**Density and Fermi velocity of crystals that contain copper**

I ran PW91 calculations in GPAW for 13 crystals that contain copper. The table gives their density and Fermi velocity. The mean atomic mass column comes straight from the formula, not from any calculation.

\begin{tabular}{lrrrr}
\hline
crystal & structure & density (g/cm³) & mean atomic mass (u) & mean Fermi velocity (×10⁵ m/s) \\
\hline
Cu3Pt & Cu3Au type & 12.27 & 96 & 5.5 \\
HfCu & CsCl type & 11.80 & 121 & 2.5 \\
NiCu & WC type & 8.92 & 61 & 3.4 \\
Cu2AgSn & F-43m & 8.90 & 88 & 11.6 \\
CoCu & WC type & 8.81 & 61 & 3.3 \\
ZnCu & CsCl type & 8.22 & 64 & 12.9 \\
CuSn & NiAs type & 7.82 & 91 & 11.5 \\
NbCu & NiAs type & 7.81 & 78 & 2.6 \\
AlCuAg & P3m1 & 7.17 & 66 & 9.5 \\
AlNiCu & I4mm & 6.77 & 50 & 6.6 \\
InCuO2 & P-6m2 & 6.37 & 53 & 2.6 \\
TiCu & CsCl type & 6.30 & 56 & 3.1 \\
Al2Cu & antifluorite & 4.02 & 39 & 11.3 \\
\hline
\end{tabular}

For Fermi velocity, ZnCu is at the top with 12.9 ×10⁵ m/s. HfCu is at the bottom with 2.5 ×10⁵ m/s. There is no clear link between Fermi velocity and density among these crystals. The Fermi velocity hardly differs between CuSn and Al2Cu (11.5 ×10⁵ m/s and 11.3 ×10⁵ m/s). The density does: 7.82 g/cm³ for CuSn, 4.02 g/cm³ for Al2Cu.